Values of longitudinal speed of sound, elastic constant C11, transverse speed of sound and mean nearest-neighbour distance for 11 elemental crystals. They were calculated in VASP with optB88-vdW.

\begin{tabular}{lrrrrr}
\hline
crystal & structure & longitudinal speed of sound (km/s) & C11 (GPa) & transverse speed of sound (km/s) & mean nearest-neighbour distance (Å) \\
\hline
Mo & bcc & 6.413 & 454.03 & 3.361 & 2.740 \\
Rh & fcc & 6.138 & 414.29 & 3.496 & 2.708 \\
Ta & bcc & 4.170 & 273.75 & 1.985 & 2.869 \\
Pd & fcc & 4.462 & 204.89 & 1.908 & 2.783 \\
Ti & hcp & 6.097 & 174.17 & 3.030 & 2.857 \\
Si & diamond & 8.715 & 153.20 & 5.278 & 2.368 \\
Hf & fcc & 3.537 & 144.56 & 1.849 & 3.150 \\
Zr & fcc & 4.526 & 117.25 & 2.186 & 3.188 \\
Ge & P6\_3/mmc & 4.700 & 111.43 & 2.806 & 2.505 \\
Al & fcc & 5.949 & 91.62 & 2.677 & 2.866 \\
Te & P3\_121 & 2.865 & 39.13 & 1.669 & 2.919 \\
\hline
\end{tabular}

Mean nearest-neighbour distance ranges from 2.368 Å for Si to 3.188 Å for Zr. There is a tendency here. Crystals with a larger mean nearest-neighbour distance usually have a lower transverse speed of sound. Compare Mo with Ge. Mo has the larger mean nearest-neighbour distance (2.740 Å against 2.505 Å), but its transverse speed of sound is higher (3.361 km/s against 2.806 km/s).